Crystals with the cubic perovskite structure and their calculated band gaps

This table gives the band gaps of 10 crystals with the cubic perovskite structure as calculated with TPSS in VASP. The structures used here had been relaxed beforehand with a different method, r2SCAN. The mean atomic mass is given for reference and is obtained from the formula alone.

```
crystal,mean atomic mass (u),band gap (eV)
KCaF3,27,6.77
LaAlO3,43,3.48
MnTlF3,63,2.01
BaTiO3,47,1.86
AlBiO3,57,1.64
LaCuO3,50,0.00
NaHgCl3,66,0.00
LiHgCl3,63,0.00
KHgCl3,69,0.00
RbHgCl3,78,0.00
```

- If only the 4 crystals that contain chlorine are taken, the mean band gap is 0.00 eV. For the crystals that remain it is 2.63 eV.
- The band gap and the mean atomic mass move mostly in opposite directions: a larger band gap usually goes with a lower mean atomic mass.
- The band gap of MnTlF3 is larger than that of LaCuO3, 2.01 eV compared with 0.00 eV, and still its mean atomic mass is higher: 63 u for MnTlF3, 50 u for LaCuO3.